**Table: formation energy and mean nearest-neighbour distance of crystals of three elements**

The table below lists the formation energy and mean nearest-neighbour distance of 12 crystals of three elements, calculated with MACE-MPA-0 in MACE.

```
crystal	structure	formation energy (eV/atom)	mean nearest-neighbour distance (Å)
Y4S3O3	Pnc2	-2.713	2.317
MgSnO3	R32	-2.228	2.061
CaAu2O4	I4_1/a	-1.194	2.100
KPt2S3	R-3m	-0.688	2.515
TaMoB2	R-3m	-0.474	2.255
MnFeB2	Pmc2_1	-0.456	1.944
CrCuS2	R3m	-0.387	2.301
TaW5N6	C2/m	-0.349	2.176
GaTlS2	I222	-0.331	2.594
Al7Co4Cu3	P3m1	-0.105	2.462
Ga4PN3	Pm-3m	0.191	2.276
CoBC	P-6m2	0.268	1.824
```

The mean nearest-neighbour distance and the formation energy do not appear to be related in any clear way for these crystals. Although the mean nearest-neighbour distance of Y4S3O3 (2.317 Å) is almost equal to that of CrCuS2 (2.301 Å), their formation energies differ clearly, at -2.713 eV/atom and -0.387 eV/atom.